For 6 films that contain selenium we calculated the ionisation energy, electron affinity and minimum direct gap with PBEsol+D3(BJ), using VASP 6.6.1. The results are collected in the table below. The structures were not relaxed in this step but had already been optimised with PBEsol.

```
crystal	crystal structure	film	ionisation energy (eV)	electron affinity (eV)	minimum direct gap (eV)
CdSe(10-10)	wurtzite	18.6 Å	5.684	4.8	0.9
Sb4Te3Se3(010)	C2/m	8.3 Å	4.918	4.1	0.9
BaSeS3(001)	P2_1/m	13.6 Å	4.925	3.9	1.0
Na2Li2TeSe(11-20)	R3m	4.7 Å	4.397	2.0	2.5
K4TeSe(11-20)	R-3m	8.3 Å	3.795	2.1	1.7
MgZnSe2(11-20)	R3m	8.2 Å	5.980	3.7	2.3
```

A larger electron affinity is, on the whole, accompanied by a smaller minimum direct gap. MgZnSe2(11-20) and K4TeSe(11-20) depart from this pattern: with 3.7 eV against 2.1 eV, MgZnSe2(11-20) has the larger electron affinity, yet its minimum direct gap of 2.3 eV is larger than the 1.7 eV found for K4TeSe(11-20).